Below are the transverse speed of sound and heat capacity at 300 K of 9 crystals that contain silicon. All values were calculated with PBEsol in VASP.

| crystal | structure | transverse speed of sound (km/s) | isobaric heat capacity at 300 K (J/(K·mol of atoms)) |
|---|---|---|---|
| PdSi | P2_13 | 1.90 | 24.3 |
| SiSe2 | Cc | 1.91 | 22.5 |
| PtSi | Pnma | 2.50 | 23.0 |
| PdSi | Pnma | 2.96 | 23.1 |
| SrLaCu4Si4 | Cmmm | 3.35 | 23.5 |
| SiGe | Pmma | 3.79 | 21.6 |
| ZrMoSi | Pnma | 3.83 | 22.6 |
| CoSi | C2/m | 4.06 | 21.8 |
| Si7Sn | P-4m2 | 4.20 | 20.7 |

The heat capacity at 300 K ranges from 20.7 J/(K·mol of atoms) for Si7Sn to 24.3 J/(K·mol of atoms) for PdSi (P2_13). As a tendency, the heat capacity at 300 K decreases as the transverse speed of sound increases, so crystals with a higher transverse speed of sound mostly show a lower heat capacity at 300 K. The tendency does not hold for SrLaCu4Si4 and SiSe2. Although the transverse speed of sound of SrLaCu4Si4 is higher (3.35 km/s against 1.91 km/s), its heat capacity at 300 K is higher (23.5 J/(K·mol of atoms) against 22.5 J/(K·mol of atoms)).